The table gives calculated band gap and effective electron mass for 7 crystals that contain oxygen. The calculations were done in Elk at the AM05 level. For the crystal structures we relied on a previous relaxation done with PBEsol. We did not need any calculation for the mean atomic mass, because it comes straight from the formula.

| crystal | structure | band gap (eV) | electron mass (mₑ) | mean atomic mass (u) |
|---|---|---|---|---|
| K2TaBiO6 | Fm-3m | 0.63 | 0.3 | 56 |
| MgTiO3 | cubic perovskite | 1.78 | 0.3 | 24 |
| Na5Li3O4 | P-43m | 2.81 | 0.4 | 17 |
| Sr3SeO2 | P-3m1 | 1.59 | 0.5 | 62 |
| BaSr2O3 | P-3m1 | 2.75 | 0.5 | 60 |
| ZrO2 | fluorite | 3.33 | 0.8 | 41 |
| HfO2 | fluorite | 3.76 | 0.8 | 70 |

Crystals with a larger effective electron mass mostly also have a larger band gap. One case that goes against this is Sr3SeO2 compared with Na5Li3O4. With an effective electron mass of 0.5 mₑ against 0.4 mₑ, Sr3SeO2 has the larger effective electron mass, but its band gap of 1.59 eV is smaller than the 2.81 eV of Na5Li3O4. Of all the crystals in the table, HfO2 has the largest band gap (3.76 eV) and K2TaBiO6 the smallest (0.63 eV).